**Computed band gap and effective electron mass of crystals that contain yttrium**

Calculations with CP2K at the PBE level supply the band gap and effective electron mass of the 9 crystals that contain yttrium assembled in the table. The crystal structures used here had previously been relaxed with PBEsol. The mean atomic mass given in the table is not a calculated result but follows directly from the chemical formula.

```
crystal	structure	mean atomic mass (u)	band gap (eV)	electron mass (mₑ)
YGaN2	P-3m1	46.7	0.344	0.24
YAl2InN4	P4/mmm	39.2	0.877	0.16
YAgSO	R3m	61.2	0.989	0.27
Y2GeS4	I-4m2	54.1	1.034	0.38
Y6AlGaN8	P3m1	46.4	1.163	0.39
Y3CuTeSeS3	P-6	70.3	1.637	0.98
YSc3Al2N6	Cm	30.1	2.103	0.66
LaY3Al4O12	Im-3m	35.3	2.994	0.45
YTaO4	P2/c	55.6	4.058	1.72
```

In most of these crystals a larger band gap is matched by a larger effective electron mass, although this holds as a tendency rather than a rule. One pair that goes against it is LaY3Al4O12 and Y3CuTeSeS3. Although LaY3Al4O12 has the larger band gap, 2.994 eV compared with 1.637 eV, its effective electron mass of 0.45 mₑ is smaller than the 0.98 mₑ of Y3CuTeSeS3. The 3 crystals that contain oxygen have a mean band gap of 2.680 eV, compared with 1.193 eV for the remainder.